Calculated effective electron mass, minimum direct gap and effective hole mass for crystals that contain hafnium

For 10 crystals that contain hafnium, the effective electron mass, minimum direct gap and effective hole mass were computed at the LDA level with SIESTA. The values are given in the table. All calculations used structures previously relaxed with r2SCAN. The mean atomic mass in the table was obtained directly from the formula and not from the calculations.

\begin{tabular}{lrrrrr}
\hline
crystal & structure & electron mass (mₑ) & minimum direct gap (eV) & hole mass (mₑ) & mean atomic mass (u) \\
\hline
ZrHfGe2O8 & P2 & 0.5 & 2.94 & 1.62 & 45.2 \\
HfSiC2 & P6\_3mc & 0.3 & 1.07 & 0.39 & 57.6 \\
Sr2HfPbO6 & Fm-3m & 0.3 & 2.39 & 1.25 & 65.7 \\
CaHf2PbO6 & Amm2 & 0.8 & 3.35 & 0.65 & 70.0 \\
HfO2 & rutile & 0.7 & 3.68 & 2.20 & 70.2 \\
HfO2 & Pbca & 0.9 & 4.10 & 1.68 & 70.2 \\
Zr2HfPb3O9 & P3m1 & 0.4 & 2.99 & 0.89 & 75.1 \\
HfS2 & Pca2\_1 & 0.8 & 1.27 & 0.36 & 80.9 \\
Zr2HfPb3S9 & P3m1 & 3.9 & 0.72 & 0.78 & 84.7 \\
Hf4NiPt3Ge4 & R3m & 1.1 & 1.33 & 0.42 & 137.4 \\
\hline
\end{tabular}

Averaged over the 6 crystals that contain oxygen, the effective electron mass was 0.6 mₑ. The remaining crystals averaged 1.5 mₑ. In general, a larger effective electron mass went together with a higher mean atomic mass, although not in every case. The tendency did not hold for CaHf2PbO6 compared with Zr2HfPb3O9: with a larger effective electron mass (0.8 mₑ against 0.4 mₑ), CaHf2PbO6 had a lower mean atomic mass, 70.0 u against 75.1 u.